Results for crystals that contain lanthanum: volume per atom and formation energy

The table lists the volume per atom and formation energy of 15 crystals that contain lanthanum, calculated with PBE in SIESTA 5.4.2.

```
crystal     structure  volume per atom (Å³)  formation energy (eV/atom)
LaMg2            Cmcm                 28.50                     −0.0246
La3Si2         P4/mbm                 28.24                     −0.6279
LiLa5Si4         Amm2                 27.81                     −0.5194
La2MgAu2Sn       P3m1                 26.72                     −0.6534
LaPtSb          P-6m2                 26.09                     −1.1055
La2Al3In         Pmm2                 25.46                     −0.4601
LaPb2PS6         C2/m                 24.24                     −0.7050
LaRu2As2       I4/mmm                 19.43                     −0.6849
LaFePtGe2       I-4m2                 19.39                     −0.6392
LaZn3O4         P-43m                 14.83                     −1.8686
KLaHf2O6       P4/mmm                 14.17                     −3.3188
LaMoN3           P4mm                 13.82                     −1.1080
CaLa2Cu2O6     I4/mmm                 13.13                     −2.3525
LaGaO3           Imma                 12.31                     −2.7054
La2AlRuO6      P4/mmm                 11.95                     −2.6984
```

No crystal in the table exceeds the formation energy of LaMg2, which is −0.0246 eV/atom. None falls below that of KLaHf2O6, which is −3.3188 eV/atom. The formation energy and the volume per atom broadly increase together across the table. Compare LaFePtGe2 and LaPtSb. The formation energy is higher for LaFePtGe2 (−0.6392 eV/atom) than for LaPtSb (−1.1055 eV/atom), while the volume per atom is smaller for LaFePtGe2 (19.39 Å³) than for LaPtSb (26.09 Å³). The 5 crystals that contain oxygen have a mean formation energy of −2.5887 eV/atom, against −0.6528 eV/atom for the others. The formation energy hardly separates La3Si2 (−0.6279 eV/atom) from LaFePtGe2 (−0.6392 eV/atom). Their volumes per atom, 28.24 Å³ and 19.39 Å³, differ distinctly.